### Summary of volume per atom and effective hole mass for crystals that contain phosphorus

Calculated values of volume per atom and effective hole mass are given below for 11 crystals that contain phosphorus. All calculations used PBE and were run in GPAW.

| crystal | volume per atom (Å³) | hole mass (mₑ) |
|---|---|---|
| Zn2P2O7 (C2/m) | 11.3 | 1.42 |
| Li3P (P6/mmm) | 20.0 | 0.68 |
| CdP2 (Pna2_1) | 23.9 | 0.55 |
| GaAlP2 (P3m1) | 21.1 | 0.31 |
| Al2AsP (Cm) | 22.2 | 0.29 |
| Al2GaAsP2 (Imm2) | 21.9 | 0.26 |
| CdSiP2 (I-42d) | 21.7 | 0.26 |
| MgSnP2 (I-42d) | 25.5 | 0.25 |
| Al6SbAs4P (Cm) | 24.1 | 0.24 |
| Ga3As2P (P6_3mc) | 23.0 | 0.10 |
| AlIn2As2P (Cm) | 26.2 | 0.09 |

The largest volume per atom belongs to AlIn2As2P (26.2 Å³) and the smallest to Zn2P2O7 (11.3 Å³). On the whole, crystals with a larger effective hole mass have a smaller volume per atom. This does not hold for every pair. CdP2 has the larger effective hole mass (0.55 mₑ against 0.26 mₑ for CdSiP2), yet its volume per atom is larger: 23.9 Å³ against 21.7 Å³.

Densities from PBE are usually a little low, as the volumes it gives are slightly larger than measured. These results say nothing about whether every crystal listed can be synthesised. Some are known only from calculation.